## Computed work function, density of states near the Fermi level and mean nearest-neighbour distance of films that contain antimony

For 8 films that contain antimony, the table gives the work function, density of states near the Fermi level and mean nearest-neighbour distance calculated with r2SCAN in the unnamed code.

| crystal | crystal structure | film | work function (eV) | DOS within 0.2 eV of the Fermi level (states/eV per atom) | mean nearest-neighbour distance (Å) |
|---|---|---|---|---|---|
| Cu3Sb(100) | – | 9 Å, Cu at the surface | 4.40 | 0.2 | 2.5375 |
| InBSbN(11-20) | R3m | 5.4 Å | 4.58 | 0.3 | 1.8241 |
| TiSb2(101) | – | 11 Å, Sb at the surface | 4.39 | 0.6 | 2.8060 |
| Ti5Sn2Sb8(101) | – | 11 Å, Sn at the surface | 4.11 | 0.6 | 2.7877 |
| Y2AlRe2Sb(010) | Amm2 | 6.3 Å | 3.81 | 0.6 | 2.6623 |
| ThSb2(100) | P4/nmm | 6.5 Å | 4.10 | 0.8 | 3.1244 |
| Zr2Sb(100) | I4/mmm | 8.2 Å | 3.70 | 1.0 | 2.9372 |
| YScSb(100) | P4/nmm | 6.4 Å | 3.51 | 1.3 | 3.0572 |

The highest density of states near the Fermi level in the table belongs to YScSb(100) (1.3 states/eV per atom), the lowest to Cu3Sb(100) (0.2 states/eV per atom). The table shows a tendency for a larger work function to go along with a lower density of states near the Fermi level. Not every pair follows this. For InBSbN(11-20), the work function is larger than for Cu3Sb(100) (4.58 eV against 4.40 eV), but the density of states near the Fermi level is higher (0.3 states/eV per atom against 0.2 states/eV per atom).